### Films with (001) faces that contain silicon: minimum direct gap and ionisation energy

Calculated with PBE in VASP: minimum direct gap and ionisation energy of 8 films with (001) faces that contain silicon. Geometries were taken from PBEsol relaxations done before these calculations.

```
crystal,crystal structure,film,minimum direct gap (eV),ionisation energy (eV)
SiO2(001),P4_12_12,8.8 Å,3.704,8.07
ZrSiO4(001),I4_1/a,10.5 Å,4.295,7.40
Hf3Si2O10(001),–,"8 Å, Si at the surface",3.470,7.25
SiGeN2O(001),P2_1,4.8 Å,2.804,6.50
TiSiO4(001),P2_1,4.8 Å,0.952,6.26
Si(001),diamond,"16.3 Å, H-capped",0.908,4.87
Si3Ge2(001),C2/m,"16.0 Å, H-capped",0.813,4.59
SiGe(001),C2/m,"20.1 Å, H-capped",0.972,4.59
```

Averaged over the 5 crystals that contain oxygen, the ionisation energy comes to 7.10 eV. Over the others it comes to 4.68 eV. Sorting by minimum direct gap brings out a trend. A larger minimum direct gap generally means a higher ionisation energy. The tendency does not always hold. For SiGe(001), the minimum direct gap is larger than for Si(001) (0.972 eV against 0.908 eV), and still its ionisation energy is lower (4.59 eV against 4.87 eV).